## Distance to the site's neighbours, maximum gap near the Fermi level and change in volume per atom of point defects in crystals that contain aluminium

For 14 point defects in crystals that contain aluminium we calculated the distance to the site's neighbours, maximum gap near the Fermi level and change in volume per atom with PBE, using VASP 6.6.1, and the results are collected in the table below.

| crystal | crystal structure | defect | mean distance to neighbours (Å) | max. gap near the Fermi level (eV) | change in volume (%) |
|---|---|---|---|---|---|
| Al2GaN3 | P3m1 | O-doped, cell of 48 atoms | 1.9783 | 2.4 | 0.910 |
| Al3GaInN5 | R3m | Hg-doped, cell of 40 atoms | 2.2327 | 0.7 | 0.118 |
| Al2GaAs2P | I-4m2 | 25% Se | 2.5747 | 1.2 | 1.014 |
| Al4SiO8 | C2/m | 6.25% N | 2.0097 | 3.7 | 1.179 |
| AlAs | zinc blende | Si-doped, cell of 32 atoms | 2.4419 | 1.3 | 0.111 |
| GaAlP2 | R3m | Zn-doped, cell of 28 atoms | 2.3769 | 1.6 | -0.163 |
| NaAlAsI | Fmmm | 12.5% Se, +1% biaxial strain in the (010) plane | 2.4893 | 1.1 | -0.760 |
| Al4AsP3 | P-4m2 | 12.5% Ge, +1.5% biaxial strain in the (001) plane | 2.4972 | 1.2 | 0.365 |
| Al3InSb2AsP | Pmm2 | S-doped, cell of 32 atoms | 2.5475 | 0.3 | -0.172 |
| TaAlO4 | I4_1md | Sn-doped, cell of 36 atoms | 2.0932 | 2.4 | 2.933 |
| ScAlGa2N4 | P3m1 | Zn-doped, cell of 32 atoms | 2.0710 | 2.2 | 1.162 |
| Al2O3 | R-3 | P-doped, cell of 40 atoms | 2.3159 | 2.5 | 4.439 |
| Sc2AlN3 | C2/m | 6.25% Sr | 2.3963 | 0.6 | 2.414 |
| AlInP2 | P-4m2 | 6.25% Ge | 2.5390 | 1.2 | 0.955 |

There is a general tendency for the distance to the site's neighbours to be smaller where the maximum gap near the Fermi level is larger. A counterexample is Al2GaAs2P with 25% Se, whose maximum gap near the Fermi level (1.2 eV) is larger than that of Sc2AlN3 with 6.25% Sr (0.6 eV) but whose distance to the site's neighbours (2.5747 Å) is larger than the value for Sc2AlN3 with 6.25% Sr (2.3963 Å). Si-doped AlAs likewise breaks the pattern when set beside Hg-doped Al3GaInN5. With 1.3 eV, its maximum gap near the Fermi level is larger than the 0.7 eV of Hg-doped Al3GaInN5, but its distance to the site's neighbours (2.4419 Å) is larger than that of Hg-doped Al3GaInN5 (2.2327 Å).